Calculations with GFN1-xTB in tblite 0.8.0 gave the bulk modulus and density of the 10 crystals that contain arsenic listed here. The mean atomic mass was not a result of the calculations. It followed directly from the formula.

```
crystal     structure  mean atomic mass (u)  bulk modulus (GPa)  density (g/cm³)
Ga3As2P         I-4m2                 65.00                  60            4.598
AlGa3SbAs3         Pm                 72.83                  58            4.932
Ga4SbAs2P        P3m1                 72.68                  59            4.864
Al2Ga2As3P       Amm2                 56.14                  63            4.150
AlGa4As5         Imm2                 68.05                  54            4.797
AlGa5As3P3         Pm                 57.77                  63            4.191
Al8As7P          P3m1                 48.21                  67            3.706
In5AsP4            Cm                 77.29                  64            4.778
In4As3P          Cmm2                 89.38                  56            5.364
Al6SbAs3P2       P31m                 47.53                  70            3.599
```

As a tendency, the density was lower for crystals with a higher bulk modulus. AlGa3SbAs3 and AlGa4As5 did not follow this tendency. AlGa3SbAs3 had the higher bulk modulus of the two (58 GPa against 54 GPa), but its density of 4.932 g/cm³ was higher than the 4.797 g/cm³ of AlGa4As5. Al6SbAs3P2 had the highest bulk modulus in the table (70 GPa), and AlGa4As5 had the lowest bulk modulus (54 GPa). The 6 crystals that contain gallium had a mean bulk modulus of 60 GPa, the others one of 64 GPa.